For 20 crystals of three elements, the minimum optical phonon frequency, mean nearest-neighbour distance, Young's modulus and transverse speed of sound were calculated with SevenNet at the SevenNet-0 level. The results are given in the table.

| crystal | structure | min. optical phonon at Γ (cm⁻¹) | mean nearest-neighbour distance (Å) | Young's modulus (GPa) | transverse speed of sound (km/s) |
|---|---|---|---|---|---|
| Zr2GeO6 | C222 | 40.0 | 1.86 | 44.35 | 2.376 |
| Hf2Nb3N5 | I4/mmm | -35.0 | 2.21 | 273.47 | 3.144 |
| GeSn2N4 | Pm | 37.9 | 1.96 | 98.10 | 2.588 |
| LiScO2 | Pnma | 101.1 | 2.02 | 104.87 | 3.731 |
| Sn4Se3S5 | Cm | 35.9 | 2.64 | 38.42 | 1.794 |
| Ba3GeO | Pm-3m | 28.1 | 2.96 | 42.80 | 1.797 |
| HfCoSi | half-Heusler | 153.4 | 2.50 | 152.79 | 2.488 |
| ZnCd2O3 | P-6m2 | 53.0 | 2.20 | 68.96 | 1.973 |
| CaZnO2 | I4_1/amd | -117.4 | 2.11 | 127.26 | 3.202 |
| TiSiO4 | P-42_1m | 157.8 | 1.82 | 337.64 | 5.657 |
| Zr3HfO8 | P2 | 104.8 | 2.06 | 164.49 | 3.154 |
| Mg2TeSe | Pmn2_1 | 44.4 | 2.66 | 36.56 | 1.980 |
| Al3SbAs2 | Cm | 57.0 | 2.51 | 66.58 | 2.569 |
| ScNiGe | P-62m | 91.6 | 2.58 | 103.34 | 2.458 |
| TiAl2Ag | P4/mmm | 89.8 | 2.81 | 69.37 | 2.199 |
| Hf4WC5 | R-3m | 56.9 | 2.28 | 319.21 | 3.049 |
| ZrGeO4 | I-4m2 | 126.2 | 1.95 | 131.80 | 3.156 |
| TaNbW2 | F-43m | 87.5 | 2.81 | 116.71 | 1.617 |
| Mg4ZnO5 | R-3m | 100.9 | 2.13 | 203.61 | 4.421 |
| Sc2SiGe | Amm2 | 70.0 | 2.64 | 78.89 | 2.615 |

The highest Young's modulus in the table is found for TiSiO4 (337.64 GPa), and the lowest for Mg2TeSe (36.56 GPa). The Young's modulus and the transverse speed of sound are found to rise together in most cases. Not every pair fits. For TaNbW2 the Young's modulus is 116.71 GPa and the transverse speed of sound is 1.617 km/s. For Al3SbAs2 they are 66.58 GPa and 2.569 km/s. The transverse speed of sound of TaNbW2 is lower, although its Young's modulus is higher. A further exception is observed for Hf4WC5 and LiScO2: the Young's modulus of Hf4WC5 is higher (319.21 GPa against 104.87 GPa), but its transverse speed of sound is lower than that of LiScO2 (3.049 km/s against 3.731 km/s). Negative entries in the phonon frequency table denote imaginary frequencies. Their presence indicates that the structure is unstable in the form considered.